Calculated values (PET-OMat-S, UPET 0.3.1) of the mean nearest-neighbour distance and maximum zone-centre phonon frequency without LO shift are tabulated for 7 crystals of space group I-4 that contain selenium. These results do not establish that every crystal listed can be made. Some have been described only on paper.

| crystal | mean nearest-neighbour distance (Å) | max. phonon at Γ, no LO shift (cm⁻¹) |
|---|---|---|
| CaLa4HgSe8 | 2.965 | 180.9 |
| CaLa4CdSe8 | 2.950 | 183.4 |
| CaLa4ZnSe8 | 2.871 | 191.9 |
| InCdAgSiSe4 | 2.664 | 208.2 |
| NaLaW2Se8 | 2.475 | 297.5 |
| ZnCu2PbSe4 | 2.472 | 194.5 |
| CdAgAuSiSe4 | 2.458 | 375.0 |

Where the mean nearest-neighbour distance is larger, the maximum zone-centre phonon frequency without LO shift is mostly lower. An exception is InCdAgSiSe4: its mean nearest-neighbour distance is larger than that of ZnCu2PbSe4 (2.664 Å against 2.472 Å), yet its maximum zone-centre phonon frequency without LO shift is higher (208.2 cm⁻¹ against 194.5 cm⁻¹). Of all entries, the mean nearest-neighbour distance is largest for CaLa4HgSe8, at 2.965 Å, and smallest for CdAgAuSiSe4, at 2.458 Å. For NaLaW2Se8 and ZnCu2PbSe4, the mean nearest-neighbour distances nearly coincide at 2.475 Å and 2.472 Å, whereas the maximum zone-centre phonon frequency without LO shift is 297.5 cm⁻¹ for NaLaW2Se8 and 194.5 cm⁻¹ for ZnCu2PbSe4. CaLa4ZnSe8 2.871 Å, CaLa4CdSe8 2.950 Å, CaLa4HgSe8 2.965 Å: one element moves down its group of the periodic table, and the mean nearest-neighbour distance increases each time.